## Mean nearest-neighbour distance and density of states near the Fermi level for a set of crystals of space group P4/mmm that contain platinum

Below are calculated values of mean nearest-neighbour distance and density of states near the Fermi level for 14 crystals of space group P4/mmm that contain platinum. The calculations used LDA in GPAW. The mean atomic mass is not a calculated result. It follows from the formula.

```
crystal     mean nearest-neighbour distance (Å)  mean atomic mass (u)  DOS within 0.2 eV of the Fermi level (states/eV per atom)
PtRh                                       2.71                   149                                                      1.691
CuPt                                       2.60                   129                                                      0.973
PtRu                                       2.68                   148                                                      1.295
Al4CoPt                                    2.46                    60                                                      0.470
PdPt                                       2.73                   151                                                      1.796
CoPt                                       2.60                   127                                                      1.131
AlPt                                       2.63                   111                                                      0.326
CoPtSi4                                    2.33                    61                                                      0.203
In2CuAgPt4                                 2.74                   148                                                      0.236
ZnPt                                       2.62                   130                                                      0.209
Mn6NiPtN2                                  1.98                    61                                                      1.128
CdPt                                       2.80                   154                                                      0.261
AuPt                                       2.79                   196                                                      0.798
Hg2Pt                                      2.75                   199                                                      0.300
```

The density of states near the Fermi level is highest for PdPt, with 1.796 states/eV per atom. It is lowest for CoPtSi4, with 0.203 states/eV per atom. In this set, the density of states near the Fermi level does not follow the mean atomic mass in any clear way.